Crystals of space group Pmm2 that contain arsenic: lattice parameter a, density of states near the Fermi level and formation energy

For 7 crystals of space group Pmm2 that contain arsenic, the lattice parameter a, density of states near the Fermi level and formation energy were calculated with PBE using GPAW 26.7.0 and are given below.

| crystal | a (Å) | DOS within 0.2 eV of the Fermi level (states/eV per atom) | formation energy (eV/atom) |
|---|---|---|---|
| InBSbAs | 3.37 | 0.48 | 0.2824 |
| AlBSbAs | 3.82 | 0.06 | 0.1586 |
| GaSbAsP | 4.01 | 0.40 | 0.1031 |
| AlSb3As4 | 4.06 | 0.19 | -0.0135 |
| Ni4BiAs3 | 3.76 | 0.64 | -0.1791 |
| Ca2Ag2SbAs | 4.21 | 0.31 | -0.6341 |
| Ca2Li2SbAs | 4.19 | 0.19 | -0.8375 |

Values of lattice parameter a extend from 3.37 Å, calculated for InBSbAs, up to 4.21 Å, calculated for Ca2Ag2SbAs. As a rule, crystals whose formation energy is higher have a smaller lattice parameter a. One departure is seen for GaSbAsP, whose formation energy of 0.1031 eV/atom is higher than the -0.1791 eV/atom of Ni4BiAs3, while its lattice parameter a of 4.01 Å is larger than the 3.76 Å of Ni4BiAs3.